For 8 films with (110) faces that contain nitrogen, density of states near the Fermi level and work function were calculated with r2SCAN using VASP 6.6.1. The results are listed below. All structures had been relaxed with PBEsol before these calculations.

| crystal | crystal structure | film | DOS within 0.2 eV of the Fermi level (states/eV per atom) | work function (eV) |
|---|---|---|---|---|
| HfTi2N3(110) | I4/mmm | 6.5 Å | 0.354 | 2.44 |
| Ti4CN3(110) | P4/mmm | 4.2 Å | 0.467 | 2.74 |
| HfTi2CN2(110) | I4/mmm | 8.8 Å | 0.288 | 2.90 |
| Hf3C2N(110) | I4/mmm | 6.9 Å | 0.186 | 3.08 |
| TiNbCN(110) | P4/mmm | 8.7 Å | 0.380 | 3.25 |
| Zr2AsN(110) | – | 8 Å, As at the surface | 0.481 | 3.44 |
| TiMoN(110) | I4_1md | 4.4 Å | 0.940 | 3.60 |
| WMoN(110) | I4_1md | 4.5 Å | 0.901 | 4.17 |

At the top of the work function range is WMoN(110) with 4.17 eV. At the bottom is HfTi2N3(110) with 2.44 eV. Density of states near the Fermi level and work function tend to rise together: where density of states near the Fermi level is higher, work function is usually larger. The tendency does not hold for HfTi2N3(110) and Hf3C2N(110). With density of states near the Fermi level values of 0.354 states/eV per atom and 0.186 states/eV per atom, the work function of HfTi2N3(110) is smaller: 2.44 eV against 3.08 eV.